Calculated band gaps for crystals with the zinc-blende structure

This table gives computed band gaps for 19 crystals with the zinc-blende structure. The calculations used SCAN as implemented in GPAW. Structural relaxation preceded these calculations and used r2SCAN. We list the mean atomic mass for reference. It derives from the formula, not from the calculations.

| crystal | mean atomic mass (u) | band gap (eV) |
|---|---|---|
| SiC | 20 | 1.70 |
| GaP | 50 | 1.86 |
| SiGe | 50 | 0.78 |
| PdSb | 114 | 0.00 |
| TiSb | 85 | 0.00 |
| InSb | 118 | 0.00 |
| SiSn | 73 | 0.72 |
| GeSn | 96 | 0.00 |
| CdTe | 120 | 0.95 |
| BeSe | 44 | 3.12 |
| NbN | 53 | 0.00 |
| ZnTe | 96 | 1.56 |
| TaGe | 127 | 0.00 |
| SnC | 65 | 0.89 |
| CdS | 72 | 1.42 |
| GaSb | 96 | 0.00 |
| HgSe | 140 | 0.00 |
| AlAs | 51 | 1.75 |
| ZnS | 49 | 2.65 |

Averaged over the 4 crystals that contain antimony, the band gap is 0.00 eV. The other crystals give a mean of 1.16 eV. We observe an inverse trend between the mean atomic mass and the band gap. Exceptions may occur. The trend does not hold for CdTe and NbN. CdTe has a mean atomic mass of 120 u, which is higher than the 53 u of NbN. Its band gap of 0.95 eV is still larger than the 0.00 eV of NbN. The trend likewise fails for ZnTe and SiGe. With 96 u against 50 u, ZnTe has the higher mean atomic mass. The band gap of ZnTe (1.56 eV) is still larger than that of SiGe (0.78 eV).